The following table gives calculated values for 10 elemental crystals: the mean nearest-neighbour distance and density of states near the Fermi level, obtained with r2SCAN in VASP.

| crystal | mean nearest-neighbour distance (Å) | DOS within 0.2 eV of the Fermi level (states/eV per atom) |
|---|---|---|
| Cs (fcc) | 5.58 | 1.159 |
| Sc (fcc) | 3.29 | 1.926 |
| Mg (fcc) | 3.17 | 0.441 |
| Hf (hcp) | 3.12 | 0.664 |
| In (Pm-3m) | 3.04 | 0.520 |
| Ag (hcp) | 2.90 | 0.276 |
| Pd (bcc) | 2.70 | 1.233 |
| Co (fcc) | 2.48 | 0.646 |
| Cr (hcp) | 2.45 | 1.249 |
| Fe (hcp) | 2.38 | 1.179 |

The highest density of states near the Fermi level belongs to Sc, at 1.926 states/eV per atom. The lowest density of states near the Fermi level belongs to Ag, at 0.276 states/eV per atom. In this table, the density of states near the Fermi level and the mean nearest-neighbour distance show no clear relation to each other. Cs and Fe almost share a density of states near the Fermi level (1.159 states/eV per atom, 1.179 states/eV per atom), while their mean nearest-neighbour distance values, 5.58 Å and 2.38 Å, lie clearly apart.